Calculated phonon-limited resistivity at 300 K, density and product of resistivity and mean free path of crystals that contain magnesium

We calculated the phonon-limited resistivity at 300 K, density and product of resistivity and mean free path of 15 crystals that contain magnesium. The method was r2SCAN. The calculations ran in the unnamed plane-wave code. The column with the mean atomic mass needs no calculation. The formula determines it.

```
crystal                resistivity from phonons at 300 K (μΩ cm)  density (g/cm³)  mean atomic mass (u)  resistivity × mean free path (×10⁻¹⁶ Ω m²)
Y3Mg2Sn (P-3m1)                                             45.3             4.49                 72.34                                        30.6
MgZnSn (half-Heusler)                                       14.6             5.34                 69.46                                        24.1
BaMgAl3 (I-4m2)                                             23.2             3.20                 48.52                                        22.6
BaMgGa3 (I-4m2)                                             33.6             5.20                 74.16                                        19.7
Lu3MgO (Pm-3m)                                              35.5             9.14                113.04                                        18.8
Ca3MgO (Pm-3m)                                              15.8             2.19                 32.11                                        17.5
YMg3 (Fm-3m)                                                13.6             2.75                 40.46                                        15.4
Y3Mg2Zn (P-3m1)                                             52.4             4.07                 63.45                                        14.0
MgAuSn (half-Heusler)                                        7.5             8.45                113.33                                        12.1
MgAgSn (half-Heusler)                                        7.7             6.13                 83.63                                        11.9
MgCuSn (half-Heusler)                                        5.8             5.82                 68.85                                        10.8
MgNiSb (half-Heusler)                                        8.6             6.19                 68.25                                        10.5
MgSc (CsCl type)                                            21.9             2.47                 34.63                                        10.0
MgB2 (P6/mmm)                                                6.6             2.66                 15.31                                         9.3
MgAu (CsCl type)                                             5.8            10.51                110.64                                         8.8
```

No crystal in the table has a product of resistivity and mean free path above that of Y3Mg2Sn, which is 30.6 ×10⁻¹⁶ Ω m². No crystal has one below that of MgAu, which is 8.8 ×10⁻¹⁶ Ω m². As a rule, a higher phonon-limited resistivity at 300 K goes with a larger product of resistivity and mean free path in this table. The tendency does not hold for Y3Mg2Zn and MgZnSn. The phonon-limited resistivity at 300 K of Y3Mg2Zn is 52.4 μΩ cm, that of MgZnSn is 14.6 μΩ cm. The product of resistivity and mean free path of Y3Mg2Zn is 14.0 ×10⁻¹⁶ Ω m², that of MgZnSn is 24.1 ×10⁻¹⁶ Ω m², so it is smaller for Y3Mg2Zn. MgSc and MgAuSn are another exception. MgSc has the higher phonon-limited resistivity at 300 K, with 21.9 μΩ cm against 7.5 μΩ cm. Yet its product of resistivity and mean free path of 10.0 ×10⁻¹⁶ Ω m² is smaller than that of MgAuSn, which is 12.1 ×10⁻¹⁶ Ω m². The series MgCuSn 10.8 ×10⁻¹⁶ Ω m², MgAgSn 11.9 ×10⁻¹⁶ Ω m², MgAuSn 12.1 ×10⁻¹⁶ Ω m² replaces one element by the next one down the group. Each step raises the product of resistivity and mean free path.